Using r2SCAN+D3(BJ) in VASP 6.6.1, we obtained the effective hole mass, effective electron mass and minimum direct gap of 11 crystals of three elements. The table shows them. Before these calculations, all structures had been relaxed with r2SCAN.

```
crystal          hole mass (mₑ)  electron mass (mₑ)  minimum direct gap (eV)
In3SbP2 (I-4m2)           0.077                0.03                      0.3
In6AsP5 (C222)            0.144                0.06                      0.9
Ga5As4P (R3m)             0.147                0.07                      1.1
AlIn5P6 (Cm)              0.228                0.10                      1.4
Al2AsP (R3m)              0.309                0.32                      2.6
Al7Sb2P5 (R3m)            0.283                0.34                      1.1
Mg2GeO4 (P-3m1)           8.794                0.40                      4.3
Zn5PbTe6 (P3m1)           0.351                0.68                      1.4
Zn5PbS6 (P3m1)            0.567                0.92                      1.3
CsSnP (P4/nmm)            1.109                1.15                      1.2
Ge4Se7S (C2)              0.537                1.15                      2.3
```

Effective hole mass and minimum direct gap mostly rise together. A larger effective hole mass usually comes with a larger minimum direct gap. An exception is CsSnP. Its effective hole mass of 1.109 mₑ is larger than the 0.309 mₑ of Al2AsP. Its minimum direct gap of 1.2 eV is smaller than the 2.6 eV of Al2AsP. The mean minimum direct gap is 1.2 eV among the 7 crystals that contain phosphorus and 2.3 eV among the remaining ones.